Progress table: mean nearest-neighbour distance, density and formation energy of crystals of space group I4mm

The table below lists the mean nearest-neighbour distance, density and formation energy I have calculated so far for 10 crystals of space group I4mm, using SevenNet-0 in SevenNet. The mean atomic mass column is taken from the formulas and not from any of the runs.

```
crystal         mean nearest-neighbour distance (Å)  density (g/cm³)  mean atomic mass (u)  formation energy (eV/atom)
LaIn2SiGe                                     2.815             6.31                 93.85                       -0.33
TaNbMo                                        2.812            11.73                123.27                       -0.21
ScMn2AlAs                                     2.516             5.41                 51.35                       -0.45
EuFe2AsP                                      2.408             7.57                 73.91                       -0.80
Hg2IF                                         2.390             7.20                136.77                       -0.74
TaNbS5                                        2.321             3.00                 62.02                       -0.60
Ba3SrZr2Sn2O12                                2.257             6.20                 55.57                       -2.75
CeCdCuO4                                      2.130             7.01                 54.30                       -1.82
ZrGe2SnO6                                     2.058             5.37                 45.12                       -1.74
LaLuMgO4                                      2.051             7.44                 57.45                       -3.13
```

- On the whole, a larger mean nearest-neighbour distance is mostly found in the crystals whose formation energy is higher.
- The trend does not hold for TaNbS5 and EuFe2AsP. Although the formation energy of TaNbS5 is higher (-0.60 eV/atom compared with -0.80 eV/atom), its mean nearest-neighbour distance of 2.321 Å is smaller than the 2.408 Å of EuFe2AsP.
- Of the crystals in the table, TaNbMo has the highest formation energy (-0.21 eV/atom) and LaLuMgO4 the lowest formation energy (-3.13 eV/atom).
- The mean formation energy differs between the two groups, at -2.36 eV/atom for the 4 crystals that contain oxygen and -0.52 eV/atom for all others.